In this example we computed the formation energy, volume per atom and minimum optical phonon frequency of 11 crystals of space group P3m1. Every calculation used PET-MAD-S 1.6 and was run in UPET 0.3.1.

| crystal | formation energy (eV/atom) | volume per atom (Å³) | min. optical phonon at Γ (cm⁻¹) |
|---|---|---|---|
| Mg3CdS4 | -1.464 | 23.36 | 44.5 |
| MgZn3Se2S2 | -1.097 | 21.93 | 46.4 |
| AlGa2N3 | -0.996 | 11.06 | 127.4 |
| MgGeN2 | -0.545 | 11.96 | 172.2 |
| HfWC | -0.487 | 13.85 | 107.3 |
| MgSnN2 | -0.408 | 14.09 | 140.7 |
| Al3BiAs2 | -0.349 | 25.79 | 48.3 |
| In2AsN | -0.012 | 21.43 | 34.4 |
| Au2ICl | 0.039 | 30.12 | -74.2 |
| HgPbBi2 | 0.155 | 39.95 | 18.2 |
| GaAs3N4 | 0.413 | 16.89 | -34.8 |

As a rule, a larger volume per atom went along with a lower minimum optical phonon frequency in this table. The rule was a tendency, and it had exceptions. Not all crystals followed this. Compared with GaAs3N4, Al3BiAs2 had a larger volume per atom, 25.79 Å³ against 16.89 Å³, and still a higher minimum optical phonon frequency, 48.3 cm⁻¹ against -34.8 cm⁻¹. Averaged over the 5 crystals that contain nitrogen, the volume per atom was 15.09 Å³. Averaged over the others, it was 25.83 Å³. Of all the crystals, HgPbBi2 had the largest volume per atom (39.95 Å³), while AlGa2N3 had the smallest (11.06 Å³). When we read the phonon table, we treated every negative frequency as an imaginary one. An imaginary frequency indicated that the structure was not stable in this form.